**The maximum gap near the Fermi level, distance to the site's neighbours and change in volume per atom of point defects in crystals that contain phosphorus**

Calculations with r2SCAN in the unnamed code yield the maximum gap near the Fermi level, distance to the site's neighbours and change in volume per atom of the 13 point defects in crystals that contain phosphorus in the table.

\begin{tabular}{lrrrrr}
\hline
crystal & crystal structure & defect & max. gap near the Fermi level (eV) & mean distance to neighbours (Å) & change in volume (\%) \\
\hline
Cu2AgPS4 & Pmn2\_1 & Pb-doped, cell of 32 atoms & 0.39 & 2.7633 & 5.289 \\
CsPH2O4 & P2\_1/m & Si-doped, cell of 32 atoms & 5.54 & 1.6251 & 4.674 \\
Ga2AsP & P-4m2 & 12.5\% Hg & 0.76 & 2.5206 & 2.566 \\
CdGeP2 & I-42d & Bi-doped, cell of 40 atoms & 0.43 & 2.6694 & 2.542 \\
AlP & zinc blende & 3.7\% Te & 0.36 & 2.6730 & 1.374 \\
Zn3P2 & P4\_2/nmc & Se-doped, cell of 40 atoms & 0.71 & 2.4730 & 0.878 \\
Cd2Si2As3P & C2 & S-doped, cell of 32 atoms & 1.05 & 2.5128 & 0.779 \\
Na3InP2O8 & C2/m & Si-doped, cell of 56 atoms & 3.67 & 1.6260 & 0.647 \\
AlGaInSb2P & C222\_1 & Si-doped, cell of 24 atoms & 0.39 & 2.6240 & 0.560 \\
AlGa3InBP6 & P1 & Ge-doped, cell of 48 atoms & 1.23 & 2.4234 & 0.456 \\
MgGeP2 & I-42d & Ga-doped, cell of 40 atoms & 1.74 & 2.3565 & 0.123 \\
AlGaInP3 & C2 & Si-doped, cell of 36 atoms & 1.75 & 2.2906 & -0.478 \\
Al4Ga4As3P5 & Cm & C-doped, cell of 32 atoms & 1.45 & 2.0341 & -3.131 \\
\hline
\end{tabular}

At the extremes of maximum gap near the Fermi level stand Si-doped CsPH2O4 with 5.54 eV and AlP with 3.7% Te with 0.36 eV. Crystals with a larger maximum gap near the Fermi level tend to have a smaller distance to the site's neighbours. The tendency does not hold for Pb-doped Cu2AgPS4 and AlP with 3.7% Te: the maximum gap near the Fermi level of Pb-doped Cu2AgPS4 is larger (0.39 eV against 0.36 eV), but its distance to the site's neighbours, 2.7633 Å, is larger than that of AlP with 3.7% Te, 2.6730 Å.